The following values of minimum direct gaps were calculated for 11 crystals of four elements with HSE06, using VASP. Prior to these calculations, the structures were relaxed with PBE. The mean atomic mass is not a calculated result but follows from the formula.

| crystal | mean atomic mass (u) | minimum direct gap (eV) |
|---|---|---|
| CaSc2TiO6 (R3) | 27 | 5.088 |
| ScTaPb2O6 (Fm-3m) | 74 | 4.017 |
| KSn2BiO6 (Amm2) | 58 | 3.371 |
| LiNiClO6 (P312) | 22 | 2.947 |
| Cs2GeSnI6 (P4/m) | 122 | 1.004 |
| CsRbZrCl6 (F-43m) | 58 | 5.043 |
| LaYAl2O6 (R32) | 38 | 6.252 |
| Cs2InAgI6 (Fm-3m) | 125 | 0.164 |
| Cs2InAgBr6 (Fm-3m) | 97 | 1.326 |
| ScTaPb2S6 (Fm-3m) | 83 | 0.805 |
| BaYbPI (R3m) | 117 | 2.223 |

At 6.252 eV, the minimum direct gap of LaYAl2O6 is the largest in the set. That of Cs2InAgI6, 0.164 eV, is the smallest. Across the table, the mean atomic mass generally falls as the minimum direct gap rises.

CsRbZrCl6 and LiNiClO6 run against this tendency: CsRbZrCl6 has the larger minimum direct gap (5.043 eV against 2.947 eV), yet its mean atomic mass is higher (58 u against 22 u). The tendency also fails for BaYbPI relative to ScTaPb2S6. With a larger minimum direct gap of 2.223 eV compared with 0.805 eV, BaYbPI nevertheless shows a higher mean atomic mass, 117 u against 83 u.